**Computed lattice parameter a, density and formation energy of crystals of space group F-43m that contain oxygen**

The table below lists the lattice parameter a, density and formation energy of 7 crystals of space group F-43m that contain oxygen. All values were calculated with SevenNet-0 in SevenNet 0.13.0.

| crystal | a (Å) | density (g/cm³) | formation energy (eV/atom) |
|---|---|---|---|
| TiSiO4 | 7.94 | 1.85 | −2.96 |
| SrSeO4 | 7.57 | 3.52 | −1.37 |
| BaCaZrTiO6 | 8.17 | 5.03 | −3.14 |
| BaNaZrBiO6 | 8.45 | 6.14 | −2.19 |
| BaNaHfNbO6 | 8.23 | 6.30 | −2.92 |
| BaSrHfTiO6 | 8.16 | 6.70 | −3.28 |
| InCuIr4O8 | 8.86 | 10.28 | −0.57 |

At 8.86 Å, the lattice parameter a of InCuIr4O8 is the largest in the table. At the other end stands SrSeO4, with 7.57 Å. Crystals with a higher density tend to have a larger lattice parameter a as well. The tendency does not hold for BaSrHfTiO6 and BaNaZrBiO6. Although the density is higher for BaSrHfTiO6, at 6.70 g/cm³ compared with 6.14 g/cm³, its lattice parameter a of 8.16 Å is smaller than the 8.45 Å of BaNaZrBiO6. Whether each of these crystals can actually be made is not settled by such calculations. Some are known only on paper.